**Computed values of Fermi velocity and density of states near the Fermi level: crystals of space group I-4m2**

The table lists Fermi velocity and density of states near the Fermi level for 8 crystals of space group I-4m2, calculated with LDA in SIESTA. The crystal structures were relaxed beforehand with PBEsol. The mean atomic mass follows directly from the formula of each crystal and is not a result of the calculations.

| crystal | mean Fermi velocity (×10⁵ m/s) | mean atomic mass (u) | DOS within 0.2 eV of the Fermi level (states/eV per atom) |
|---|---|---|---|
| Ni2PdPt | 2.455 | 104.72 | 1.582 |
| AlCoNiCu | 1.782 | 52.04 | 1.228 |
| AlCoCuRu | 2.064 | 62.63 | 1.089 |
| AlCoCuIr | 2.324 | 85.42 | 1.071 |
| NiPtSi | 5.741 | 93.95 | 0.508 |
| PtSiGe | 7.253 | 98.60 | 0.458 |
| PdPtSi | 6.980 | 109.86 | 0.424 |
| GaSb | 12.426 | 95.74 | 0.375 |

Where the Fermi velocity is higher, the density of states near the Fermi level is mostly lower. The tendency does not hold in every case. Compare Ni2PdPt and AlCoCuRu: the former has the higher Fermi velocity (2.455 ×10⁵ m/s against 2.064 ×10⁵ m/s), but its density of states near the Fermi level is higher (1.582 states/eV per atom against 1.089 states/eV per atom). Of all entries, GaSb has the highest Fermi velocity, 12.426 ×10⁵ m/s, and AlCoNiCu the lowest Fermi velocity, 1.782 ×10⁵ m/s. The 3 crystals that contain copper have a mean Fermi velocity of 2.057 ×10⁵ m/s, the remaining ones a mean of 6.971 ×10⁵ m/s.

Calculations of this kind do not show whether all of these crystals can be made. Some exist only on paper.